For 9 crystals that contain oxygen, the mean nearest-neighbour distance and density were calculated with HSE06, using the unnamed code, and are listed below.

| crystal | mean nearest-neighbour distance (Å) | density (g/cm³) |
|---|---|---|
| ZnSiO3 (R3c) | 1.815 | 5.6 |
| LuScTa2O8 (I-4m2) | 1.893 | 7.2 |
| BaAl2O4 (P6_322) | 1.909 | 4.1 |
| NaNbO3 (P4mm) | 2.017 | 4.4 |
| Ca2PtO4 (Pbam) | 2.108 | 6.4 |
| BaSrZn2O4 (Amm2) | 2.148 | 5.9 |
| LaLuO3 (Pnma) | 2.242 | 8.2 |
| HgO (rock salt) | 2.423 | 12.6 |
| Sr6SiGeO2 (P4/mmm) | 2.727 | 4.3 |

Within this table, knowing the density of a crystal does not indicate its mean nearest-neighbour distance. Sr6SiGeO2 shows the largest mean nearest-neighbour distance in the table, 2.727 Å. The smallest mean nearest-neighbour distance, 1.815 Å, belongs to ZnSiO3.

The calculations say nothing about whether every crystal here can be made. Some have so far existed only on paper.